This table holds surface energy, work function and density of states near the Fermi level of 11 films with (100) faces, each computed with PBE using VASP.

\begin{tabular}{lrrrrr}
\hline
crystal & crystal structure & film & surface energy (J/m²) & work function (eV) & DOS within 0.2 eV of the Fermi level (states/eV per atom) \\
\hline
Fe2As(100) & P4/nmm & 9.2 Å & 1.3 & 4.571 & 0.90 \\
ZrTaIr2Si2(100) & Pmn2\_1 & 7.8 Å & 2.6 & 4.525 & 0.70 \\
HfTiSi2Ge2(100) & C2 & 6.6 Å & 1.5 & 4.128 & 0.60 \\
Ag3Pd(100) & I4/mmm & 6.2 Å & 1.0 & 4.387 & 0.31 \\
CsO2(100) & I4/mmm & 4.5 Å & 0.2 & 3.509 & 2.09 \\
Nb3Co8(100) & C2/m & 12.0 Å & 2.6 & 4.261 & 1.23 \\
Pd2SiGe(100) & Pmn2\_1 & 8.7 Å & 1.2 & 4.565 & 0.41 \\
Sr2LaTaAs4(100) & C2/m & 7.1 Å & 1.1 & 2.016 & 0.56 \\
Hf2AlNi2(100) & P4/mbm & 7.0 Å & 2.1 & 3.878 & 0.78 \\
CoNiPt(100) & Imm2 & 6.6 Å & 2.1 & 4.603 & 1.21 \\
Ni5Ag2(100) & C2/m & 5.1 Å & 1.4 & 4.553 & 1.23 \\
\hline
\end{tabular}

Across these entries the density of states near the Fermi level and the surface energy vary without a clear pattern between them. Of the entries, 3 contain silicon. Their density of states near the Fermi level averages 0.57 states/eV per atom, that of the others 1.04 states/eV per atom. The density of states near the Fermi level spans 0.31 states/eV per atom (Ag3Pd(100)) to 2.09 states/eV per atom (CsO2(100)).